A table of Young's modulus, formation energy, elastic constant C44 and elastic constant C11 for crystals that contain phosphorus

The table below lists the Young's modulus, formation energy, elastic constant C44 and elastic constant C11 of 13 crystals that contain phosphorus. All values were calculated with SevenNet-l3i5 in SevenNet.

| crystal | structure | Young's modulus (GPa) | formation energy (eV/atom) | C44 (GPa) | C11 (GPa) |
|---|---|---|---|---|---|
| MnCoP | P-62m | 175.1 | -0.6267 | 100.4 | 241.88 |
| Al3P3N8 | P-6 | 228.1 | -0.7797 | 69.5 | 306.50 |
| B5As4P | R3m | 164.1 | -0.1074 | 58.7 | 220.56 |
| Ga4P3N | P-43m | 84.5 | -0.2441 | 42.8 | 112.60 |
| InP | zinc blende | 94.5 | -0.2179 | 42.4 | 106.57 |
| In4P3N | P-43m | 71.1 | -0.0615 | 34.3 | 86.18 |
| Al5As2P3 | R3m | 95.9 | -0.5861 | 31.9 | 140.42 |
| Ga5As4P | R3m | 80.5 | -0.3593 | 27.8 | 109.45 |
| Al2Ga3As4P | R3m | 81.1 | -0.4255 | 27.7 | 111.11 |
| AlInSbP | P3m1 | 62.6 | -0.2437 | 21.0 | 79.34 |
| Zn3AsP | P-6m2 | 59.9 | -0.1573 | 13.0 | 109.39 |
| Ba3MgP2O | P4/mmm | 38.3 | -1.2649 | 9.9 | 47.44 |
| Mg2PI | R3m | 30.2 | -0.7148 | 7.2 | 59.66 |

In this table, the elastic constant C44 and the formation energy do not seem to be related in any clear way. The formation energy spans a range from -1.2649 eV/atom for Ba3MgP2O up to -0.0615 eV/atom for In4P3N. These are the lowest and highest values in the table. We can split the table into two groups. The 3 crystals that contain indium have an average formation energy of -0.1744 eV/atom, and the other crystals average -0.5266 eV/atom.